For 9 crystals of four elements, we calculated the Poisson's ratio and band gap using PBE as implemented in the unnamed plane-wave code, and the results are collected here. The mean atomic mass is set by the formula, not by the calculations. As is usual for PBE, the band gaps are expected to be smaller than measured.

| crystal | structure | mean atomic mass (u) | Poisson's ratio | band gap (eV) |
|---|---|---|---|---|
| Zn2Cr3AlS8 | R-3m | 41 | 0.2864 | 0.42 |
| Sn4TeSe2S5 | Cm | 77 | 0.2528 | 0.19 |
| ZrTi2Pb3O9 | P4mm | 64 | 0.2722 | 1.89 |
| CdPb2TeSe2 | Immm | 135 | 0.3221 | 0.00 |
| Sc2TaNbO8 | P2 | 41 | 0.3254 | 3.64 |
| SnPb2Te2Se | P-3m1 | 145 | 0.2420 | 0.39 |
| AlInCu2Se4 | I-4 | 73 | 0.3145 | 0.19 |
| ZrAsPS6 | Pm | 43 | 0.2692 | 1.18 |
| CdHg3SeS3 | Amm2 | 111 | 0.3561 | 0.00 |

The Poisson's ratio is highest for CdHg3SeS3 (0.3561) and lowest for SnPb2Te2Se (0.2420). Here the Poisson's ratio and the band gap appear largely unrelated. The Poisson's ratio hardly separates CdPb2TeSe2 (0.3221) from Sc2TaNbO8 (0.3254), whereas the band gap does (0.00 eV versus 3.64 eV).